Distance to the site's neighbours and change in volume per atom for a set of point defects in crystals that contain nitrogen

Here we compare 17 point defects in crystals that contain nitrogen. For each one the table gives the distance to the site's neighbours and change in volume per atom. The values come from PBE calculations in Quantum ESPRESSO 7.5.

| crystal | crystal structure | defect | mean distance to neighbours (Å) | change in volume (%) |
|---|---|---|---|---|
| W4MoN5 | Amm2 | 20% S | 2.6213 | 11.995 |
| ZrHf3Ti2N6 | Pm | S-doped, cell of 24 atoms | 2.4398 | 4.235 |
| Al5Ga2InN8 | P-42m | Hg-doped, cell of 32 atoms | 2.2156 | 3.135 |
| BN | zinc blende | 3.7% Zn | 1.8225 | 3.116 |
| GaIn3N4 | Pm | 16.7% Pb | 2.2681 | 2.952 |
| AlGa5N6 | P31m | 16.7% C | 1.9779 | 2.174 |
| Zr2HfTiN4 | Cmmm | 25% C | 2.2498 | 1.605 |
| Si3Ge3N8 | P-6 | C-doped, cell of 28 atoms | 1.8341 | 1.514 |
| Al2PN | R-3m | Ge-doped, cell of 28 atoms | 2.5646 | 1.480 |
| Ga3AlN4 | Pm | O-doped, cell of 32 atoms | 2.0399 | 1.465 |
| Al2GaN3 | P6_3mc | Ge-doped, cell of 48 atoms | 1.9757 | 1.270 |
| InBPN | R3m | 14.3% S | 2.2118 | 1.051 |
| TiN | rock salt | Nb-doped, cell of 32 atoms | 2.1733 | 0.905 |
| Si3N4 | P6_3/m | O-doped, cell of 28 atoms | 1.8184 | 0.827 |
| ZrTiN2 | P4/mmm | 25% O | 2.2497 | 0.545 |
| AlIn3P2N2 | Cmm2 | 8.33% Hg | 2.4702 | -0.011 |
| YSc2N3 | C2/m | Ti-doped, cell of 24 atoms | 2.2160 | -1.824 |

The change in volume per atom ranges from -1.824 % for Ti-doped YSc2N3 to 11.995 % for W4MoN5 with 20% S. Compare the change in volume per atom with the distance to the site's neighbours. No clear trend links them in this set. Ge-doped Al2PN and O-doped Ga3AlN4 match closely in change in volume per atom, at 1.480 % and 1.465 %. In distance to the site's neighbours they differ clearly, with 2.5646 Å and 2.0399 Å.